## Change in volume per atom and distance to the site's neighbours of point defects in crystals that contain hafnium from calculation

The change in volume per atom and distance to the site's neighbours in this table belong to 8 point defects in crystals that contain hafnium and result from calculations with LDA in VASP.

| crystal | crystal structure | defect | change in volume (%) | mean distance to neighbours (Å) |
|---|---|---|---|---|
| Hf4C3N | Pm-3m | Se-doped, cell of 32 atoms | 3.57 | 2.4723 |
| HfSeS | P3m1 | Bi-doped, +1.5% biaxial strain in the (0001) plane, cell of 27 atoms | 0.90 | 2.9347 |
| CaHf2O5 | Cmcm | H-doped, cell of 32 atoms | 0.34 | 2.2902 |
| Hf3TaNb2N6 | P3m1 | Zr-doped, cell of 48 atoms | 0.17 | 2.2275 |
| HfTi3AlN3 | P-3m1 | 5.56% O | 0.03 | 2.1800 |
| HfTaC2 | R-3m | 7.14% N | -0.38 | 2.2603 |
| Zr5Hf3N8 | P-6m2 | 11.1% Ti | -0.65 | 2.2069 |
| Li2HfO3 | C2/m | 25% Nb | -0.86 | 2.0331 |

In general, a larger distance to the site's neighbours goes with a larger change in volume per atom in this table. Bi-doped HfSeS does not fit this tendency: its distance to the site's neighbours is larger than that of Se-doped Hf4C3N (2.9347 Å against 2.4723 Å), yet its change in volume per atom is smaller, 0.90 % against 3.57 %. The change in volume per atom is largest for Se-doped Hf4C3N, at 3.57 %, and smallest for Li2HfO3 with 25% Nb, at -0.86 %.